Crystals of the Cu3Au type: calculated Poisson's ratio, elastic constant C44, density of states near the Fermi level and Young's modulus

We calculated the Poisson's ratio, elastic constant C44, density of states near the Fermi level and Young's modulus of 7 crystals of the Cu3Au type at the LDA level with SIESTA 5.4.2. The values are listed in the table below.

| crystal | Poisson's ratio | C44 (GPa) | DOS within 0.2 eV of the Fermi level (states/eV per atom) | Young's modulus (GPa) |
|---|---|---|---|---|
| Au3Sn | 0.449 | 16 | 0.34 | 45.2 |
| Mg3Sb | 0.326 | 24 | 0.38 | 51.8 |
| Mg3Sn | 0.262 | 28 | 0.39 | 74.7 |
| MgAu3 | 0.395 | 51 | 0.30 | 91.3 |
| NiPd3 | 0.360 | 102 | 1.76 | 194.7 |
| Ni3Sn | 0.305 | 122 | 0.67 | 250.5 |
| FeNi3 | 0.300 | 182 | 0.76 | 323.6 |

The values of density of states near the Fermi level span the interval between 0.30 states/eV per atom, for MgAu3, and 1.76 states/eV per atom, for NiPd3. The elastic constant C44 and the density of states near the Fermi level are positively correlated in this set, in that a higher elastic constant C44 usually goes together with a higher density of states near the Fermi level. A comparison of MgAu3 and Mg3Sb runs against this tendency. MgAu3 has the higher elastic constant C44 of the two (51 GPa against 24 GPa), while its density of states near the Fermi level (0.30 states/eV per atom) is lower than that of Mg3Sb (0.38 states/eV per atom).